Calculated values of mean nearest-neighbour distance and band gap are given below for 10 crystals that contain cadmium. All were obtained with PBE+D3(BJ) using VASP 6.6.1.

| crystal | mean nearest-neighbour distance (Å) | band gap (eV) |
|---|---|---|
| Cd3Pb5O8 (Imm2) | 2.27 | 1.34 |
| AlInCdS4 (R3m) | 2.38 | 0.87 |
| BeCdHgTe3 (P3m1) | 2.62 | 0.48 |
| Cd3Te2Se (P3m1) | 2.73 | 0.31 |
| CdTe (P3m1) | 2.77 | 0.64 |
| CdHgI2Br2 (P-4m2) | 2.74 | 1.22 |
| Mg2CdCl6 (P-31m) | 2.53 | 4.22 |
| MgCd3O4 (P-43m) | 2.07 | 0.47 |
| CdGeCl2O2 (Pmm2) | 2.14 | 0.83 |
| CdGeBr2O2 (Pmm2) | 2.20 | 0.00 |

Of all entries, the mean nearest-neighbour distance is largest for CdTe (2.77 Å) and smallest for MgCd3O4 (2.07 Å). Within this set of crystals, the band gap shows no evident dependence on the mean nearest-neighbour distance.

Band gaps calculated with PBE+D3(BJ) are usually smaller than measured ones.